# Table: minimum direct gaps of crystals that contain tin

Runs in CP2K with PBEsol gave the minimum direct gaps of the 6 crystals that contain tin listed in the table. The crystal structures had been relaxed with LDA before these calculations. The mean atomic mass in the table was not calculated in these runs. It follows from the formula.

\begin{tabular}{lrr}
\hline
crystal & minimum direct gap (eV) & mean atomic mass (u) \\
\hline
SnO2 (Pbcn) & 1.4 & 50.24 \\
Ge5SnN8 (R-3m) & 1.6 & 42.42 \\
Ba3Sn2As4 (P2\_1/c) & 0.6 & 105.46 \\
Li8SnO6 (P6\_3cm) & 2.7 & 18.01 \\
Sr2TiSnO6 (P4/mmm) & 3.1 & 43.78 \\
ZnSnO3 (R-3) & 1.5 & 46.42 \\
\hline
\end{tabular}

The minimum direct gap was largest for Sr2TiSnO6 (3.1 eV) and smallest for Ba3Sn2As4 (0.6 eV). In most cases, a crystal with a higher mean atomic mass showed a smaller minimum direct gap. One case ran the other way: Sr2TiSnO6, with the higher mean atomic mass (43.78 u against 42.42 u for Ge5SnN8), had a minimum direct gap of 3.1 eV, larger than the 1.6 eV of Ge5SnN8.